The table collects calculated formation energy and mean nearest-neighbour distance for 8 crystals of four elements. The method was r2SCAN+SOC, and the unnamed program.

```
crystal             formation energy (eV/atom)  mean nearest-neighbour distance (Å)
In2AuBiSe2 (I-4m2)                      -0.217                                2.683
Zr4Ti4CdAg3 (I4mm)                      -0.059                                2.856
MgSi2GeN4 (I-4)                         -0.719                                1.868
Ti2TaPd3Ge3 (Amm2)                      -0.599                                2.550
Li2HgPbTe4 (I-42m)                      -0.517                                2.767
In3SbAsP (P3m1)                         -0.296                                2.633
InAu2SnSb (P3m1)                        -0.073                                2.798
Al3SbAsP (P3m1)                         -0.487                                2.451
```

There is a tendency for mean nearest-neighbour distance and formation energy to go together: a larger mean nearest-neighbour distance generally comes with a higher formation energy. Not every pair fits, however. For Li2HgPbTe4 and In3SbAsP the mean nearest-neighbour distance is 2.767 Å and 2.633 Å, and the formation energy is -0.517 eV/atom and -0.296 eV/atom, so the larger mean nearest-neighbour distance here goes with the lower formation energy. Compare Li2HgPbTe4 and InAu2SnSb. Their mean nearest-neighbour distance is almost equal, at 2.767 Å and 2.798 Å, whereas the formation energy is -0.517 eV/atom for the one and -0.073 eV/atom for the other.